**Calculated formation energy, density and mean nearest-neighbour distance for crystals that contain tin**

Below are calculated values of the formation energy, density and mean nearest-neighbour distance for 14 crystals that contain tin, obtained with PBE in VASP. The mean atomic mass needs no calculation, as it follows from the formula alone.

```
crystal	mean atomic mass (u)	formation energy (eV/atom)	density (g/cm³)	mean nearest-neighbour distance (Å)
Hf2TiSnO8 (P2)	54.30	-2.929	6.630	2.02
Ba2Ti4SnPbO12 (Amm2)	49.20	-2.735	5.661	2.01
ZrHf2Si4SnO16 (Immm)	38.97	-2.661	6.238	1.86
Si4GeSn2CO16 (C2)	28.77	-2.015	3.244	1.62
SrSn2PbO6 (P4/mmm)	62.82	-1.763	7.463	2.23
Cs4SnPCl3 (P-6m2)	87.52	-1.215	3.004	3.32
Hf2Sn2TeSe4S3 (P1)	94.51	-0.634	4.543	2.48
SrSnN2 (P4/nmm)	58.59	-0.244	5.679	2.19
SrSi2Sn2 (P-3m1)	76.24	-0.106	4.629	2.82
NaCuSn (P6_3/mmc)	68.42	-0.023	5.580	2.87
Ni3Ag3Sn2 (P-4m2)	92.14	0.006	9.583	2.71
GaSn (NiAs type)	94.22	0.064	6.254	2.95
Si2Ge3Sn2C (Amm2)	65.44	0.347	4.868	2.28
Si4Sn5C3 (Cm)	61.83	0.506	5.099	2.10
```

The mean atomic mass tends to follow the mean nearest-neighbour distance, being higher for most crystals whose mean nearest-neighbour distance is larger. Cs4SnPCl3 and Hf2Sn2TeSe4S3 go against this tendency: with a mean nearest-neighbour distance of 3.32 Å, Cs4SnPCl3 exceeds Hf2Sn2TeSe4S3 (2.48 Å) in this respect, yet its mean atomic mass, 87.52 u, is lower than that of Hf2Sn2TeSe4S3, 94.51 u. The mean nearest-neighbour distance is largest for Cs4SnPCl3 (3.32 Å) and smallest for Si4GeSn2CO16 (1.62 Å).